Values of density of states near the Fermi level and maximum atomic spin moment for 17 point defects in crystals that contain oxygen. They were calculated in GPAW with PBEsol.

```
crystal    crystal structure                                     defect  DOS within 0.4 eV of the Fermi level (states/eV per atom)  max. spin moment of an atom (μB)
Fe2CuO4               spinel                 Na-doped, cell of 28 atoms                                                       0.78                               1.3
BaYCo2O5              P4/mmm               Ba vacancy, cell of 35 atoms                                                       0.71                               1.0
Fe2O3                   R-3c                 Zn-doped, cell of 40 atoms                                                       0.70                               1.1
Fe3O4                  Fd-3m                 Co-doped, cell of 28 atoms                                                       0.59                               3.4
IrO2                    Pa-3                 Fe-doped, cell of 24 atoms                                                       0.59                               1.3
FeAgO2                  R-3m                                     25% Mn                                                       0.54                               2.4
AlFe2O4               spinel                 Zn-doped, cell of 28 atoms                                                       0.51                               3.7
LaFeO3                  R-3c                                     25% Cd                                                       0.48                               2.7
TiHClO                  Pmm2                                     25% Te                                                       0.46                               0.8
Sr2RuSnO6               I4/m                                    16.7% N                                                       0.45                               0.6
Ba2CoWO6               Fm-3m                                    16.7% N                                                       0.39                               1.9
NbV2WO8                 Cmm2  V vacancy (site 1 of 2), cell of 23 atoms                                                       0.38                               1.4
Sr2FeClO3             P4/nmm                                    16.7% N                                                       0.32                               3.5
Sr2TiRuO6               I4/m                                    8.33% F                                                       0.31                               1.2
MnIn2FeO6              P-6m2               In vacancy, cell of 29 atoms                                                       0.25                               3.2
HfTiV2O8                Immm                                    12.5% N                                                       0.25                               0.8
MnO2                P4_2/mnm                 Sb-doped, cell of 24 atoms                                                       0.19                               2.5
```

For density of states near the Fermi level, the top value is 0.78 states/eV per atom, for Na-doped Fe2CuO4. The bottom value is 0.19 states/eV per atom, for Sb-doped MnO2. The maximum atomic spin moment does not follow the density of states near the Fermi level in any clear way in these data. The mean density of states near the Fermi level is 0.34 states/eV per atom over the 3 crystals that contain titanium. Over the others it is 0.49 states/eV per atom.